We report the outward shift of the neighbours and maximum shift of a host atom of 9 point defects in crystals that contain tellurium. The values were obtained from r2SCAN calculations in VASP.

```
crystal     crystal structure                                                defect  mean outward shift of neighbours (Å)  max. shift of a host atom (Å)
Sb4Te3Se3                   –     Sb vacancy (site 1 of 4), sheet, cell of 19 atoms                                -0.439                           2.46
Zn4TeSeS2                P3m1            Te vacancy (site 1 of 2), cell of 47 atoms                                -0.374                           0.67
ZnCd2TeSe2               P3m1  Se vacancy (next to 3 Cd and 1 Zn), cell of 23 atoms                                -0.116                           1.00
Mg6TeSe3S2               P3m1  Mg vacancy (next to 3 Se and 1 Te), cell of 47 atoms                                -0.071                           0.28
InTe                rock salt                   In-on-Te antisite, cell of 32 atoms                                -0.070                           0.07
SbTeCl                      –            Te-on-Cl antisite, sheet, cell of 36 atoms                                -0.012                           0.17
Pb2TeSe                    Cm     Te-on-Pb antisite (site 5 of 6), cell of 24 atoms                                 0.025                           0.37
CdSn2Te3                P-3m1                   Sn-on-Cd antisite, cell of 24 atoms                                 0.062                           0.06
Zn3Te2Se                 P3m1     Te-on-Se antisite (site 2 of 2), cell of 36 atoms                                 0.133                           0.16
```

Crystals with a larger maximum shift of a host atom tend to have a smaller outward shift of the neighbours. The tendency does not hold for the Te-on-Pb antisite in Pb2TeSe and the In-on-Te antisite in InTe. Although the Te-on-Pb antisite in Pb2TeSe has a larger maximum shift of a host atom, 0.37 Å compared with 0.07 Å, its outward shift of the neighbours of 0.025 Å is larger than the -0.070 Å of the In-on-Te antisite in InTe. The Sb vacancy in Sb4Te3Se3 shows the largest maximum shift of a host atom, 2.46 Å. At the other end, the Sn-on-Cd antisite in CdSn2Te3 has the smallest maximum shift of a host atom, 0.06 Å. For the 6 crystals that contain selenium, the mean maximum shift of a host atom is 0.82 Å. The remaining crystals average 0.10 Å.